This entry covers 6 crystals of three elements. Their formation energy, mean nearest-neighbour distance and Fermi velocity were calculated with rSCAN, using GPAW. The column of mean atomic mass comes from the formula, not from the calculations.

\begin{tabular}{lrrrr}
\hline
crystal & mean atomic mass (u) & formation energy (eV/atom) & mean nearest-neighbour distance (Å) & mean Fermi velocity (×10⁵ m/s) \\
\hline
V2GeC (R3m) & 46.63 & -0.531 & 2.172 & 2.94 \\
Ni2SeS (P3m1) & 57.10 & -0.306 & 2.190 & 3.98 \\
NbIrRu2 (Heusler) & 121.82 & 0.136 & 2.687 & 2.46 \\
TiNbRu2 (Heusler) & 85.73 & -0.520 & 2.696 & 3.47 \\
TiTaW2 (Heusler) & 149.12 & 0.005 & 2.769 & 5.47 \\
AgAu2Sn (P-6m2) & 155.13 & 0.021 & 2.808 & 8.58 \\
\hline
\end{tabular}

Where the mean nearest-neighbour distance is larger, the Fermi velocity is mostly higher too. NbIrRu2 has a larger mean nearest-neighbour distance than V2GeC, at 2.687 Å against 2.172 Å. Yet its Fermi velocity is lower, at 2.46 ×10⁵ m/s against 2.94 ×10⁵ m/s. The Fermi velocity ranges from 2.46 ×10⁵ m/s for NbIrRu2 to 8.58 ×10⁵ m/s for AgAu2Sn.